A table of volume per atom and bulk modulus for crystals that contain zinc

We calculated the volume per atom and bulk modulus for 11 crystals that contain zinc and collected the results in the table below. The method was PET-OMat-S, and the program was UPET 0.3.1.

| crystal | structure | volume per atom (Å³) | bulk modulus (GPa) |
|---|---|---|---|
| Mg3ZnSi4N8 | P1 | 10.780 | 171.3 |
| ZnFeCo2 | P4/mmm | 11.651 | 165.8 |
| ZnInSiN3 | Cc | 12.187 | 157.0 |
| Sr2ZnOsO6 | P4/mmm | 13.056 | 115.7 |
| Zr3TiZnAl3 | Pm | 18.396 | 100.0 |
| CaZnCr4S8 | F-43m | 19.561 | 76.0 |
| Mg2Zn2CdS5 | R3m | 22.512 | 58.4 |
| Zn3Cd3TeSe3S2 | Cm | 26.334 | 49.0 |
| Zn2CdHgSe4 | P3m1 | 26.899 | 48.2 |
| Y3ZnTlAs2P2 | Cmm2 | 31.637 | 37.2 |
| Zn3PbTe2SeS | Cm | 28.207 | 36.1 |

As a rule, a larger volume per atom went along with a lower bulk modulus in this table. The rule was a tendency, and it had exceptions. Not all crystals followed this. Compared with Zn3PbTe2SeS, Y3ZnTlAs2P2 had a larger volume per atom, 31.637 Å³ against 28.207 Å³, and still a higher bulk modulus, 37.2 GPa against 36.1 GPa.